# Results: volume per atom and density of crystals that contain aluminium

This section reports the volume per atom and density of 8 crystals that contain aluminium. The values were calculated with SIESTA, using PBE. The mean atomic mass listed for each crystal is fixed by its formula rather than computed.

<table>
<tr><th>crystal</th><th>structure</th><th>mean atomic mass (u)</th><th>volume per atom (Å³)</th><th>density (g/cm³)</th></tr>
<tr><td>Al2GaBi3</td><td>P3m1</td><td>125.10</td><td>33.883</td><td>6.1</td></tr>
<tr><td>Al5PtW2</td><td>P4/mmm</td><td>87.21</td><td>15.443</td><td>9.4</td></tr>
<tr><td>AlIn6As5N2</td><td>Cm</td><td>79.89</td><td>24.658</td><td>5.4</td></tr>
<tr><td>Al2CoRh</td><td>P4/mmm</td><td>53.95</td><td>12.739</td><td>7.0</td></tr>
<tr><td>Al6Cu5Rh</td><td>Pmmm</td><td>48.54</td><td>13.465</td><td>6.0</td></tr>
<tr><td>AlGaAsN</td><td>Pmm2</td><td>46.41</td><td>16.865</td><td>4.6</td></tr>
<tr><td>TiAl8Co4</td><td>I4/mmm</td><td>38.42</td><td>13.683</td><td>4.7</td></tr>
<tr><td>NbAlO4</td><td>Cmc2_1</td><td>30.65</td><td>12.300</td><td>4.1</td></tr>
</table>

In general, the volume per atom is larger where the mean atomic mass is higher. This does not hold for Al2CoRh compared with AlGaAsN. With a higher mean atomic mass, 53.95 u versus 46.41 u, Al2CoRh nonetheless has a smaller volume per atom, 12.739 Å³ versus 16.865 Å³. The smallest volume per atom was calculated for NbAlO4, 12.300 Å³, whereas Al2GaBi3 reaches the largest volume per atom in the set, 33.883 Å³.